Crystals of space group P-3m1 that contain molybdenum and their Debye temperature and Poisson's ratio

We calculated the Debye temperature and Poisson's ratio of 17 crystals of space group P-3m1 that contain molybdenum with PBEsol, using the unnamed code, and the results are listed below.

| crystal | elastic Debye temperature (K) | Poisson's ratio |
|---|---|---|
| TaMo2 | 380.1 | 0.3181 |
| Ti3Al2Mo | 487.9 | 0.2939 |
| Zr3Mo3C2N4 | 531.7 | 0.3373 |
| TaMo2C2N | 564.1 | 0.3096 |
| Ta2MoC3 | 608.8 | 0.2480 |
| TaMoC2 | 630.2 | 0.2459 |
| Ti3Mo3P4C2 | 634.9 | 0.2546 |
| V3MoC2 | 673.1 | 0.2614 |
| Ti3Mo3C2O4 | 681.8 | 0.2780 |
| WMo3N4 | 703.1 | 0.2527 |
| TaMo3N4 | 706.0 | 0.2439 |
| ZrMoN2 | 721.0 | 0.2382 |
| Ti3Mo3C2N4 | 732.5 | 0.2800 |
| Nb3Mo3C2N4 | 746.2 | 0.2434 |
| ZrMo3N4 | 758.2 | 0.2342 |
| TiMo3N4 | 800.7 | 0.2406 |
| VMo3N4 | 819.0 | 0.2371 |

On the whole, a higher Debye temperature goes with a lower Poisson's ratio in this table. Expect some exceptions. Not every pair follows this. For Ti3Mo3C2N4 the Debye temperature is 732.5 K and the Poisson's ratio is 0.2800. For TaMoC2 they are 630.2 K and 0.2459. So the higher Debye temperature here comes with the higher Poisson's ratio.